Runs in VASP with PBEsol gave the volume per atom and density of the 9 crystals that contain gallium listed in the table. The column for mean atomic mass came from the chemical formula alone, not from any calculation.

```
crystal     structure  volume per atom (Å³)  density (g/cm³)  mean atomic mass (u)
AlGa3O6            R3                   9.4             5.86                 33.21
Na3Ga       ReO3 type                  47.0             1.22                 34.67
Ga8N7              Cm                  12.0             6.04                 43.72
Ga4SbP3         P-43m                  22.0             4.65                 61.70
GaAs             Cmcm                  19.7             6.10                 72.32
Ga2In2As3P       Cmm2                  24.6             5.27                 78.10
Ga8Sb5As3         R3m                  26.3             5.49                 86.96
AlGa3Sb4        P-43m                  28.8             5.22                 90.40
GaPtBi           Pnma                  19.8            13.24                157.93
```

GaPtBi came out with the highest density (13.24 g/cm³), while Na3Ga had the lowest density (1.22 g/cm³). The table showed a tendency for the density to be lower in crystals whose volume per atom was larger. One case ran the other way: GaPtBi, with the larger volume per atom (19.8 Å³ against 9.4 Å³ for AlGa3O6), had a density of 13.24 g/cm³, higher than the 5.86 g/cm³ of AlGa3O6. Density is mean atomic mass divided by volume per atom. For GaPtBi the volume per atom was larger than for AlGa3O6, but the mean atomic mass was also larger, 157.93 u against 33.21 u. The heavier atoms made GaPtBi the denser crystal. The density of GaAs (6.10 g/cm³) differed clearly from that of GaPtBi (13.24 g/cm³), even though their volume per atom was nearly equal (19.7 Å³ and 19.8 Å³).